We ran optB88-vdW calculations in SIESTA on 6 crystals that contain tin, and what you see in the table are the resulting effective hole mass and minimum direct gap. Just so it's clear, the relaxation of the structures was done earlier, with r2SCAN+D3(BJ). The mean atomic mass column is just worked out from the formula of each crystal.

| crystal | structure | hole mass (mₑ) | minimum direct gap (eV) | mean atomic mass (u) |
|---|---|---|---|---|
| Sn2Se3S | Pc | 1.3 | 0.9 | 84 |
| ZrSnSe2S2 | P3m1 | 0.3 | 1.3 | 72 |
| ZnSn5O6 | P4mm | 1.4 | 1.3 | 63 |
| PtSn2S6 | C2/m | 0.6 | 1.5 | 69 |
| MgSn5O6 | P4mm | 1.5 | 1.5 | 59 |
| HfSnSe2S2 | P3m1 | 0.3 | 1.3 | 87 |

For the effective hole mass, the 3 crystals that contain selenium give a mean of 0.6 mₑ, and all the others a mean of 1.2 mₑ. There's a tendency here in the other direction. Where the effective hole mass is larger, the mean atomic mass is usually lower. Against the trend, Sn2Se3S has a larger effective hole mass than ZrSnSe2S2, 1.3 mₑ against 0.3 mₑ, and a mean atomic mass that is higher, 84 u against 72 u.